# Lattice parameter c, volume per atom and band gap across crystals of space group Cm that contain arsenic

Here are 9 crystals of space group Cm that contain arsenic with their lattice parameter c, volume per atom and band gap. The values come from SCAN calculations run in VASP 6.6.1.

| crystal | c (Å) | volume per atom (Å³) | band gap (eV) |
|---|---|---|---|
| Al6Sb3As2P | 7.2275 | 25.5 | 0.80 |
| BiAsSe4 | 7.5281 | 27.1 | 0.00 |
| Ga2AsP | 9.3687 | 21.4 | 1.21 |
| Ga5InAs3P3 | 9.5081 | 22.3 | 0.96 |
| Ga4In2As3P3 | 9.6183 | 23.1 | 0.82 |
| GaIn5As5N | 9.7419 | 24.8 | 0.00 |
| GaIn5As3P3 | 9.9662 | 25.9 | 0.42 |
| Ga5InSb3As3 | 10.0253 | 26.5 | 0.00 |
| In2AsP | 10.0826 | 26.9 | 0.44 |

The largest volume per atom belongs to BiAsSe4 (27.1 Å³), the smallest to Ga2AsP (21.4 Å³). Crystals with a larger volume per atom mostly have a smaller band gap, though not in every case. Compare In2AsP and GaIn5As5N: In2AsP has a volume per atom of 26.9 Å³ and GaIn5As5N one of 24.8 Å³, so In2AsP has the larger volume per atom. Its band gap is larger, though: 0.44 eV for In2AsP, 0.00 eV for GaIn5As5N. Splitting the table: 6 crystals contain gallium, and their mean volume per atom is 24.0 Å³, against 26.5 Å³ for the remaining ones.